Computed mean nearest-neighbour distance and formation energy for crystals of space group Amm2 that contain tungsten

Calculated values of mean nearest-neighbour distance and formation energy for 9 crystals of space group Amm2 that contain tungsten are collected in the table. The calculations used r2SCAN in the unnamed plane-wave code.

```
crystal,mean nearest-neighbour distance (Å),formation energy (eV/atom)
CrWSi2Ge2,2.567,-0.001
Ti3Al8W,2.694,-0.362
ZrTi2WSi8,2.509,-0.394
ZrW2MoN2,2.058,-0.425
Ti3W3Si4,2.469,-0.536
TaWMo2N4,2.174,-0.596
AlWSeS3,2.340,-0.605
Ta3W2N5,2.207,-0.868
ZrWO5,1.906,-2.777
```

In most cases, the formation energy is higher where the mean nearest-neighbour distance is larger. AlWSeS3 runs against this: its mean nearest-neighbour distance is larger than that of ZrW2MoN2 (2.340 Å against 2.058 Å), yet its formation energy, -0.605 eV/atom, is lower than the -0.425 eV/atom of ZrW2MoN2. The mean nearest-neighbour distance is largest for Ti3Al8W (2.694 Å) and smallest for ZrWO5 (1.906 Å).